The following data cover 9 crystals of space group P-6m2 that contain carbon. Their mean nearest-neighbour distance, formation energy and maximum zone-centre phonon frequency without LO shift were calculated with LDA, using SIESTA 5.4.2. Unlike the other values, the mean atomic mass is fixed by the formula and was not calculated.

| crystal | mean nearest-neighbour distance (Å) | formation energy (eV/atom) | mean atomic mass (u) | max. phonon at Γ, no LO shift (cm⁻¹) |
|---|---|---|---|---|
| GeSnC2 | 1.9751 | 1.3161 | 54 | 880.38 |
| SiSnC2 | 1.9452 | 1.1848 | 43 | 923.24 |
| Zr3TaC4 | 2.1879 | -0.6143 | 63 | 691.27 |
| ZrSiC2 | 2.0124 | 0.4506 | 36 | 805.87 |
| TaV3C4 | 1.9967 | -0.3811 | 48 | 795.88 |
| GeSiC2 | 1.8222 | 0.6898 | 31 | 947.38 |
| NaZnCO3F | 1.6176 | -2.0795 | 24 | 1530.35 |
| SiC | 1.8158 | -0.0974 | 20 | 1032.10 |
| GePbC2 | 2.0267 | 1.7501 | 76 | 812.30 |

Crystals with a larger mean nearest-neighbour distance tend to have a lower maximum zone-centre phonon frequency without LO shift. The tendency does not hold for GePbC2 and TaV3C4. Here the crystal with the larger mean nearest-neighbour distance, GePbC2 (2.0267 Å against 1.9967 Å), has the higher maximum zone-centre phonon frequency without LO shift (812.30 cm⁻¹ against 795.88 cm⁻¹). The values of maximum zone-centre phonon frequency without LO shift span the interval between Zr3TaC4, with 691.27 cm⁻¹, and NaZnCO3F, with 1530.35 cm⁻¹.